The minimum direct gaps in this table rest on calculations with r2SCAN+rVV10 in VASP and cover 12 crystals of space group Pm. The calculations use crystal structures relaxed beforehand with another method, PBE. The calculations do not produce the mean atomic mass. The formula alone determines it.

| crystal | minimum direct gap (eV) | mean atomic mass (u) |
|---|---|---|
| TaVO5 | 1.6 | 44.6 |
| BaSrTi2O6 | 3.0 | 41.7 |
| Hg2Pb2Se3S | 0.7 | 135.6 |
| GeSn5N8 | 0.5 | 55.6 |
| ScAl2GaN4 | 3.7 | 28.1 |
| AlGaIn4P6 | 1.2 | 61.8 |
| GaAl3N4 | 3.9 | 25.8 |
| Si13Ge3 | 0.9 | 36.4 |
| ScAlGa2N4 | 3.1 | 33.4 |
| In8As3P5 | 0.5 | 81.1 |
| Si2GeN4 | 4.1 | 26.4 |
| Si4GeSnN8 | 3.1 | 29.7 |

Crystals with a larger minimum direct gap tend to have a lower mean atomic mass, though not in every case. Against the trend, the mean atomic mass of TaVO5 is higher than that of Si13Ge3, 44.6 u against 36.4 u, although its minimum direct gap is larger, 1.6 eV against 0.9 eV. The mean minimum direct gap is 3.1 eV for the 6 crystals that contain nitrogen and 1.3 eV for all other entries. The calculations leave open whether all of these crystals can be made, and some of them exist only on paper.